Calculated mean nearest-neighbour distance, minimum direct gap and effective hole mass for crystals that contain oxygen

Calculations with PBE in VASP gave the mean nearest-neighbour distance, minimum direct gap and effective hole mass of 7 crystals that contain oxygen shown in the table.

| crystal | structure | mean nearest-neighbour distance (Å) | minimum direct gap (eV) | hole mass (mₑ) |
|---|---|---|---|---|
| ZrTi3O8 | P2/m | 1.9906 | 2.0 | 2.36 |
| La2GePbO6 | I4/m | 2.0712 | 2.0 | 0.99 |
| ScAlBi2O6 | Imm2 | 2.0547 | 2.1 | 1.29 |
| LaGa2BiO6 | R32 | 2.0816 | 2.4 | 1.50 |
| K2Si2Ge2O7 | P-3m1 | 1.8828 | 3.8 | 2.50 |
| La4Y2O9 | C2/m | 2.3277 | 4.0 | 1.66 |
| SiCO4 | I-4 | 1.4359 | 7.1 | 3.76 |

Mean nearest-neighbour distance: maximum 2.3277 Å for La4Y2O9, minimum 1.4359 Å for SiCO4. In most cases, the larger the mean nearest-neighbour distance, the smaller the effective hole mass. The tendency does not hold for La4Y2O9 compared with La2GePbO6. Although La4Y2O9 has the larger mean nearest-neighbour distance (2.3277 Å, against 2.0712 Å for La2GePbO6), its effective hole mass of 1.66 mₑ is larger than the 0.99 mₑ of La2GePbO6.